### Distance to the site's neighbours, density of states near the Fermi level and change in volume per atom of hafnium-doped crystals that contain boron

For 7 hafnium-doped crystals that contain boron we computed the distance to the site's neighbours, density of states near the Fermi level and change in volume per atom with r2SCAN in the unnamed plane-wave code, and the results are collected in the table.

```
crystal   crystal structure                      defect  mean distance to neighbours (Å)  DOS within 0.4 eV of the Fermi level (states/eV per atom)  change in volume (%)
VB2                  P6/mmm  Hf-doped, cell of 24 atoms                            2.365                                                       0.38                  3.82
V5SiB2               I4/mcm  Hf-doped, cell of 32 atoms                            2.367                                                       0.44                  2.45
TiB                    Pnma  Hf-doped, cell of 32 atoms                            2.433                                                       0.49                  1.48
Ta3Ru5B2             P4/mbm  Hf-doped, cell of 40 atoms                            2.653                                                       0.18                  0.39
W2B                  I4/mcm  Hf-doped, cell of 24 atoms                            2.801                                                       0.47                  1.33
ThTiB4                 Cmmm  Hf-doped, cell of 24 atoms                            2.844                                                       0.27                 −3.90
ThB6                  Pm-3m  Hf-doped, cell of 28 atoms                            3.090                                                       0.23                  0.05
```

Most crystals with a larger change in volume per atom show a smaller distance to the site's neighbours, but this holds as a tendency rather than a rule. An example that breaks the trend is Hf-doped W2B, which has a larger change in volume per atom than Hf-doped Ta3Ru5B2 (1.33 % and 0.39 %) but a distance to the site's neighbours that is larger (2.801 Å and 2.653 Å). Sorted from the largest distance to the site's neighbours to the smallest distance to the site's neighbours, the list starts with Hf-doped ThB6 at 3.090 Å and ends with Hf-doped VB2 at 2.365 Å.